Formation energies for crystals that contain phosphorus

The data cover 9 crystals that contain phosphorus. Their formation energies were computed in VASP 6.6.1 at the PBEsol level. No calculation was needed for the mean atomic mass. The formula determines it.

| crystal | structure | formation energy (eV/atom) | mean atomic mass (u) |
|---|---|---|---|
| Au4Pb2SbAs2P | Cm | 0.0597 | 150.5 |
| RbAu3PI | P3m1 | -0.2670 | 139.0 |
| LaIrP | I4_1md | -1.2013 | 120.7 |
| In7As2P3N2 | Cm | -0.0532 | 76.8 |
| HfNi4AsP | Cmmm | -0.7081 | 74.2 |
| Ca3Ag3As2P | P-6 | -0.8088 | 69.4 |
| RbHf2PCl6 | P4/mmm | -0.9605 | 68.6 |
| Li4Fe4SbAsP2 | I4mm | -0.5121 | 42.5 |
| Si3Ge3P8 | P-6 | 0.1687 | 39.3 |

No clear link between the formation energy and the mean atomic mass appears in these data. Si3Ge3P8 has the highest formation energy, with 0.1687 eV/atom. LaIrP has the lowest, with -1.2013 eV/atom.